Calculated shear modulus, transverse speed of sound and mean nearest-neighbour distance of crystals that contain arsenic

Calculations with PBEsol, run in GPAW 26.7.0, provide the shear modulus, transverse speed of sound and mean nearest-neighbour distance of the 15 crystals that contain arsenic listed below.

| crystal | shear modulus (GPa) | transverse speed of sound (km/s) | mean nearest-neighbour distance (Å) |
|---|---|---|---|
| NbAs2 (I4/mmm) | 100.17 | 3.487 | 2.751 |
| HfMoAs4 (Cm) | 86.57 | 3.125 | 2.596 |
| Rh2As (antifluorite) | 76.40 | 2.746 | 2.463 |
| Al3As2P (Imm2) | 41.31 | 3.551 | 2.403 |
| Al4SbAs2P (Pm) | 37.26 | 3.223 | 2.448 |
| Ga3In2As5 (C2) | 33.15 | 2.473 | 2.498 |
| Al3Sb2As (Imm2) | 31.88 | 2.787 | 2.534 |
| Li6SbAs (P4/mmm) | 30.32 | 3.110 | 2.714 |
| Li6SbAs (P4/nmm) | 29.77 | 3.083 | 2.715 |
| In2AsP (R3m) | 29.23 | 2.364 | 2.566 |
| In5SbAs4 (Imm2) | 25.59 | 2.127 | 2.646 |
| Mg2Ge2SbAs2P (C2) | 23.42 | 2.401 | 2.448 |
| LiAsSe2 (C2/m) | 19.21 | 1.991 | 2.493 |
| ZnCuAs (half-Heusler) | 14.83 | 1.468 | 2.518 |
| K4CdAsP (R3m) | 8.29 | 1.835 | 2.922 |

- As a rule, those crystals whose shear modulus is higher also have a transverse speed of sound that is higher.
- Not every crystal fits. Rh2As has a higher shear modulus than Li6SbAs (P4/mmm) (76.40 GPa against 30.32 GPa), but a lower transverse speed of sound (2.746 km/s against 3.110 km/s).
- Of all the entries, NbAs2 shows the highest shear modulus (100.17 GPa) and K4CdAsP the lowest (8.29 GPa).